# Point defects in crystals that contain phosphorus: maximum shift of a host atom, outward shift of the neighbours, density of states near the Fermi level and defect formation energy

Here we have 9 point defects in crystals that contain phosphorus, and for each one the maximum shift of a host atom, outward shift of the neighbours, density of states near the Fermi level and defect formation energy were calculated with PBE, using VASP.

\begin{tabular}{lrrrrrr}
\hline
crystal & crystal structure & defect & max. shift of a host atom (Å) & mean outward shift of neighbours (Å) & DOS within 0.4 eV of the Fermi level (states/eV per atom) & defect formation energy (eV) \\
\hline
LaNi2P2 & I4/mmm & Ni vacancy, cell of 24 atoms & 0.07 & 0.021 & 0.45 & 0.82 \\
TiCu4As2P2 & P4/mmm & As-on-Ti antisite, cell of 36 atoms & 0.09 & 0.058 & 0.54 & 3.56 \\
Rh2P & antifluorite & P-on-Rh antisite, cell of 24 atoms & 0.11 & 0.113 & 0.33 & 4.81 \\
Ni2P & P-62m & Ni vacancy (4-fold site), cell of 26 atoms & 0.15 & -0.076 & 0.57 & 0.13 \\
LaRu2P2 & I4/mmm & Ru-on-La antisite, cell of 25 atoms & 0.20 & 0.015 & 0.44 & 3.71 \\
WMoAsP3 & Cm & W vacancy, cell of 35 atoms & 0.25 & -0.035 & 0.34 & 1.88 \\
CuSi2P3 & P3m1 & P vacancy (next to 1 Cu and 3 Si), cell of 23 atoms & 0.40 & -0.188 & 0.30 & 1.04 \\
Al3PN2 & P3m1 & P-on-Al antisite (next to 3 N), cell of 24 atoms & 0.46 & 0.127 & 0.17 & 4.31 \\
AlB4PN4 & R3m & P vacancy, cell of 39 atoms & 0.48 & 0.032 & 0.06 & 1.77 \\
\hline
\end{tabular}

The outward shift of the neighbours and the defect formation energy go the same way on the whole, in that the larger the one, the higher the other, as a rule rather than without fail. An exception is the Ni vacancy in LaNi2P2: its outward shift of the neighbours is larger than that of the W vacancy in WMoAsP3 (0.021 Å against -0.035 Å), yet its defect formation energy is lower (0.82 eV against 1.88 eV). If you run down the column, the P-on-Al antisite in Al3PN2 has the largest outward shift of the neighbours at 0.127 Å, and the P vacancy in CuSi2P3 has the smallest at -0.188 Å. The defects here are neutral, and their energies are for atoms exchanged with the pure elements.